**Gap between filled and empty levels and substitution energy of tungsten-doped crystals**

6 tungsten-doped crystals, gap between filled and empty levels and substitution energy. All values calculated with rev-vdW-DF2 in Quantum ESPRESSO.

| crystal | crystal structure | defect | gap between filled and empty levels (eV) | substitution energy (eV) |
|---|---|---|---|---|
| MoTeSe | P-6m2 | W-doped, cell of 24 atoms | 0.61 | 0.35 |
| Mo4Te7Se | P3m1 | W-doped, cell of 36 atoms | 0.46 | 0.59 |
| MoO3 | P2_1/m | W-doped, cell of 32 atoms | 1.73 | -0.52 |
| ZrSe2 | CdI2 type | W-doped, cell of 27 atoms | 0.00 | 3.90 |
| MoTe2 | P6_3/mmc | W-doped, +2% biaxial strain in the (0001) plane, cell of 24 atoms | 0.65 | 0.59 |
| SnSe2 | CdI2 type | W-doped, cell of 27 atoms | 0.00 | 0.61 |

Crystals with a higher substitution energy mostly have a smaller gap between filled and empty levels. Against the tendency: substitution energy 0.59 eV for W-doped MoTe2 and 0.35 eV for W-doped MoTeSe, gap between filled and empty levels 0.65 eV and 0.61 eV. The gap between filled and empty levels of W-doped MoTe2 is thus larger despite its higher substitution energy.